### Crystals that contain lead: band gaps

This table collects calculated band gaps for 11 crystals that contain lead, obtained with sX-LDA as implemented in VASP. Structural relaxation preceded the calculations and was done with r2SCAN. No calculation is needed for the mean atomic mass, which is determined by the formula.

```
crystal	band gap (eV)	mean atomic mass (u)
SiPb6O8 (F-43m)	2.7	93.3
TiPbSe3 (cubic perovskite)	0.0	98.4
SiSnPb2P4 (I-4)	0.2	85.6
Si2SnPbO8 (Cmmm)	2.6	42.5
SiSnPb2Sb4 (I-4)	0.0	131.0
PbTiO3 (cubic perovskite)	2.7	60.6
Pb2TeO5 (C2/m)	2.5	77.7
SiSnPb2As4 (I-4)	0.3	107.6
Pb2SO5 (C2/m)	3.9	65.8
ZrPbPI (R3m)	0.0	114.1
Cd2Pb2Te3Se (P3m1)	1.5	137.6
```

Replacing one element by the next heavier member of its group does not move the band gap consistently one way: SiSnPb2P4 0.2 eV, SiSnPb2As4 0.3 eV, SiSnPb2Sb4 0.0 eV. There is a tendency for the mean atomic mass to be lower where the band gap is larger.

Compared with TiPbSe3, Cd2Pb2Te3Se has the larger band gap (1.5 eV against 0.0 eV), but its mean atomic mass, 137.6 u, is higher than the 98.4 u of TiPbSe3. Split by whether they contain oxygen, the crystals give mean values of band gap of 2.9 eV for the 5 that do and 0.3 eV for those that do not.